## Calculated density, volume per atom and formation energy of crystals that contain technetium

For 14 crystals that contain technetium, the density, volume per atom and formation energy were calculated with PBEsol, using Quantum ESPRESSO, and the results are collected in the table.

\begin{tabular}{lrrr}
\hline
crystal & density (g/cm³) & volume per atom (Å³) & formation energy (eV/atom) \\
\hline
OsTcO6 (P4/mmm) & 6.1 & 13.0 & -1.2838 \\
KTcO4 (I4\_1/a) & 3.3 & 16.7 & -1.7638 \\
ReTcO6 (P4/mmm) & 6.0 & 13.1 & -1.6120 \\
Sr3Tc2O8 (R-3m) & 5.1 & 14.6 & -2.1113 \\
AlTc2 (I4/mmm) & 9.0 & 13.8 & -0.3978 \\
TcW3 (Pm-3n) & 17.5 & 15.4 & 0.0556 \\
TcN (NiAs type) & 9.9 & 9.4 & -0.1114 \\
SrCaScTcO6 (F-43m) & 4.9 & 12.3 & -2.6892 \\
MgTc4O8 (R-3m) & 6.4 & 10.9 & -1.5335 \\
RbTcO4 (I4\_1/a) & 3.7 & 18.5 & -1.7659 \\
RbKTc2O8 (I-4) & 3.5 & 17.7 & -1.7630 \\
TlTcO4 (I4\_1/a) & 5.8 & 17.4 & -1.3835 \\
AgTcO4 (I4\_1/a) & 5.7 & 13.1 & -1.1154 \\
NaTcO4 (I4\_1/a) & 3.7 & 13.8 & -1.6853 \\
\hline
\end{tabular}

Of all crystals in the table, TcW3 has the highest formation energy, at 0.0556 eV/atom, and SrCaScTcO6 the lowest, at −2.6892 eV/atom. As a rule, where the formation energy is higher, the density is higher too. Compare KTcO4 with SrCaScTcO6: although KTcO4 has the higher formation energy, −1.7638 eV/atom as opposed to −2.6892 eV/atom, its density (3.3 g/cm³) is lower than that of SrCaScTcO6 (4.9 g/cm³). For the 11 crystals that contain oxygen, the formation energy averages −1.7006 eV/atom. The others average −0.1512 eV/atom.